This section reports the degree of spin polarisation near the Fermi level, net spin moment per atom and density of states near the Fermi level of 10 crystals that contain gold. The values were computed at the PBE level using VASP 6.6.1. The column of mean atomic masses is derived from the formula, not from the calculations.

| crystal | structure | degree of spin polarisation (%) | mean atomic mass (u) | net moment per atom (μB) | DOS within 0.2 eV of the Fermi level (states/eV per atom) |
|---|---|---|---|---|---|
| ScMnAu2O4 | P-3m1 | 100.0 | 70 | 0.5 | 0.20 |
| Cs2MnAuCl6 | P-3m1 | 82.2 | 73 | 0.4 | 0.53 |
| Rb2MnAuCl6 | P-3m1 | 78.3 | 64 | 0.4 | 0.48 |
| Co2Au3 | R-3m | 74.5 | 142 | 0.7 | 1.13 |
| Mn2NiAuAs2 | R3m | 59.3 | 86 | 1.5 | 0.25 |
| MnNi2Au | Pmm2 | 53.3 | 92 | 1.2 | 0.93 |
| CoCu3Au2 | P2/m | 52.2 | 107 | 0.3 | 0.60 |
| FeAu4 | R-3m | 51.6 | 169 | 0.6 | 0.61 |
| Zn2CoAu | P4/mmm | 20.0 | 97 | 0.1 | 0.46 |
| ScMnAu4 | C2/m | 17.6 | 148 | 0.6 | 0.43 |

The net spin moment per atom ranges from 0.1 μB for Zn2CoAu to 1.5 μB for Mn2NiAuAs2. In this table, the mean atomic mass and the net spin moment per atom show no clear relation. The 3 crystals that contain cobalt have a mean net spin moment per atom of 0.4 μB. For the others, the mean is 0.7 μB.